Below are 14 crystals of three elements with their mean nearest-neighbour distance and formation energy. All values were calculated with LDA using VASP.

```
crystal    structure  mean nearest-neighbour distance (Å)  formation energy (eV/atom)
AlGa3Sb4          Cm                                2.624                     −0.1130
Al2BiAs         P3m1                                2.541                     −0.1261
Hg2TeS           R3m                                2.591                     −0.1487
Mn3FePt12     P4/mmm                                2.712                     −0.1979
V2AlRe       Heusler                                2.588                     −0.2016
Ta4Al11Ru       C222                                2.678                     −0.3020
AlCuPt          P3m1                                2.523                     −0.3503
Al5As4P          I-4                                2.404                     −0.4933
HfCo3Si4          Pm                                2.328                     −0.5998
Al3CuPt         P3m1                                2.462                     −0.6281
CeFe4P12        Im-3                                2.240                     −0.8427
Nb4CrN5         R-3m                                2.133                     −1.2690
Hf5CN4          R-3m                                2.236                     −1.9988
LuTaO4         P-4m2                                2.061                     −3.5890
```

Crystals with a larger mean nearest-neighbour distance mostly have a higher formation energy as well. Ta4Al11Ru goes against this: its mean nearest-neighbour distance is larger than that of Al2BiAs (2.678 Å against 2.541 Å), yet its formation energy is lower (−0.3020 eV/atom against −0.1261 eV/atom). For the 7 crystals that contain aluminium, the mean formation energy is −0.3163 eV/atom, against −1.2351 eV/atom for the others.